We calculated the band gap, mean nearest-neighbour distance and surface energy of 15 films that contain nitrogen with PBEsol, running the calculations in VASP. The table gathers the results.

| crystal | crystal structure | film | band gap (eV) | mean nearest-neighbour distance (Å) | surface energy (J/m²) |
|---|---|---|---|---|---|
| GaN(110) | rock salt | 13.4 Å | 0.000 | 2.0469 | 1.944 |
| RbC2N3(010) | Pbcm | 9.8 Å | 4.410 | 1.4854 | 0.091 |
| TiNbCN(11-20) | R3m | 6.1 Å | 0.000 | 2.0398 | 3.167 |
| AlGaInN3(100) | P2_1 | 14.7 Å | 1.460 | 1.9294 | 1.718 |
| Li2CN2(100) | I4/mmm | 7.3 Å | 3.637 | 1.5401 | 0.390 |
| ZrNb2CN2(001) | I4/mmm | 20.0 Å | 0.000 | 2.1728 | 1.246 |
| HfTi2CN2(10-10) | P-3m1 | 5.4 Å | 0.000 | 1.9593 | 3.298 |
| Al2AsN(010) | Cm | 8.9 Å | 0.535 | 2.0034 | 0.517 |
| Al2PN(11-20) | P3m1 | 8.6 Å | 1.056 | 1.9793 | 0.403 |
| TiN(001) | rock salt | 14.7 Å | 0.000 | 2.0662 | 1.528 |
| YScInN3(010) | Imm2 | 7.0 Å | 1.140 | 2.2747 | 1.057 |
| Zr2CN(11-20) | R-3m | 6.5 Å | 0.000 | 2.1524 | 3.216 |
| Ti2V2CN(100) | C2/m | 6.8 Å | 0.000 | 1.9765 | 2.708 |
| AlBAsN(010) | Cm | 5.3 Å | 1.346 | 1.6424 | 0.626 |
| In3As2N(100) | Imm2 | 4.0 Å | 1.546 | 2.2485 | 0.482 |

If we take only the crystals that contain titanium, there are 4 of them, and their mean band gap is 0.000 eV. The remaining ones come to 1.375 eV. In this table, band gap and surface energy tend to pull against each other, with a larger band gap in most cases pairing with a lower surface energy. Not every pair follows this rule. AlGaInN3(100) has a larger band gap than Al2AsN(010) (1.460 eV against 0.535 eV), yet its surface energy is higher: 1.718 J/m² against 0.517 J/m².